**The density of states near the Fermi level, volume per atom and lattice parameter c of crystals of space group R-3m that contain palladium**

Here are the density of states near the Fermi level, volume per atom and lattice parameter c I calculated for 6 crystals of space group R-3m that contain palladium, using LDA as implemented in SIESTA.

| crystal | DOS within 0.2 eV of the Fermi level (states/eV per atom) | volume per atom (Å³) | c (Å) |
|---|---|---|---|
| NiPd | 1.601 | 12.299 | 12.3793 |
| FePd | 0.807 | 12.844 | 12.7306 |
| CoPdO2 | 0.211 | 9.800 | 17.5652 |
| CuPdO2 | 0.783 | 10.591 | 17.7828 |
| CoPdMo2Si2 | 0.654 | 15.227 | 18.5950 |
| PdTe | 0.518 | 21.791 | 18.9730 |

The lattice parameter c tends to move opposite to the density of states near the Fermi level, in the sense that crystals whose density of states near the Fermi level is higher mostly have a smaller lattice parameter c. CoPdMo2Si2 and CoPdO2 go against the trend. With a density of states near the Fermi level of 0.654 states/eV per atom, CoPdMo2Si2 lies above CoPdO2 at 0.211 states/eV per atom, while its lattice parameter c is larger, at 18.5950 Å against 17.5652 Å. PdTe comes out with the largest lattice parameter c in the table (18.9730 Å), and NiPd with the smallest lattice parameter c (12.3793 Å).